Calculated band gaps of crystals of space group Fm-3m

Below are the band gaps of 7 crystals of space group Fm-3m. These were computed, not measured. We used LDA+U as run in Quantum ESPRESSO 7.5. The geometries came from an earlier relaxation with r2SCAN. The mean atomic mass in the table followed directly from each formula.

| crystal | band gap (eV) | mean atomic mass (u) |
|---|---|---|
| HfTiPb2O6 | 2.465 | 73.7 |
| Rb2PbCl6 | 1.059 | 65.6 |
| Rb2PtCl6 | 1.676 | 64.3 |
| SrCaHf2O6 | 3.652 | 58.1 |
| Rb2SnCl6 | 2.296 | 55.8 |
| Rb2TiCl6 | 2.359 | 47.9 |
| SrCaTi2O6 | 2.119 | 31.9 |

No clear pattern connected band gap with mean atomic mass among these crystals. The band gap ranged from 1.059 eV for Rb2PbCl6 to 3.652 eV for SrCaHf2O6. The mean band gap was 1.847 eV for the 4 crystals that contain chlorine. It was 2.745 eV for all other crystals.